We calculated the minimum optical phonon frequency, maximum zone-centre phonon frequency without LO shift and band gap of 10 crystals that contain cadmium with PBEsol in VASP 6.6.1, and the results are listed below. The mean atomic mass is not a result of the calculations. It follows directly from the formula.

| crystal | structure | min. optical phonon at Γ (cm⁻¹) | max. phonon at Γ, no LO shift (cm⁻¹) | mean atomic mass (u) | band gap (eV) |
|---|---|---|---|---|---|
| Zn3Cd2Te2S3 | R3m | 22.6 | 321.78 | 77.23 | 0.0 |
| Mg5CdO6 | P4/mmm | 92.7 | 655.96 | 27.49 | 1.4 |
| KCdP | P4/nmm | 90.5 | 253.98 | 60.83 | 0.6 |
| MgMnCd2S4 | Pm | 41.6 | 327.28 | 54.04 | 0.9 |
| ZnCd3S4 | P-4m2 | 44.1 | 303.00 | 66.36 | 1.2 |
| Ca2CdO3 | P-3m1 | 108.8 | 489.56 | 40.09 | 2.4 |
| ZnCd4Se2S3 | Imm2 | 36.6 | 307.91 | 76.91 | 0.7 |
| CdHg2Te3 | I-4m2 | 22.1 | 145.89 | 149.40 | 0.0 |
| CsCd4P3 | R-3m | 37.9 | 273.41 | 84.43 | 0.0 |
| Cd2Hg2Te3Se | P3m1 | 19.2 | 167.05 | 135.97 | 0.0 |

No crystal here goes above the maximum zone-centre phonon frequency without LO shift of Mg5CdO6, which is 655.96 cm⁻¹, or below that of CdHg2Te3, which is 145.89 cm⁻¹. A higher mean atomic mass mostly goes with a lower maximum zone-centre phonon frequency without LO shift in this table, although the trend is not strict. Not all crystals follow this pattern. The mean atomic mass is higher for Zn3Cd2Te2S3 (77.23 u) than for KCdP (60.83 u), whereas the maximum zone-centre phonon frequency without LO shift of Zn3Cd2Te2S3 (321.78 cm⁻¹) is higher than that of KCdP (253.98 cm⁻¹). The 3 crystals that contain tellurium have a mean maximum zone-centre phonon frequency without LO shift of 211.57 cm⁻¹. The others average 373.01 cm⁻¹. Not all of these crystals are known to be makeable. Calculations like these cannot show that, and some of the crystals exist only on paper.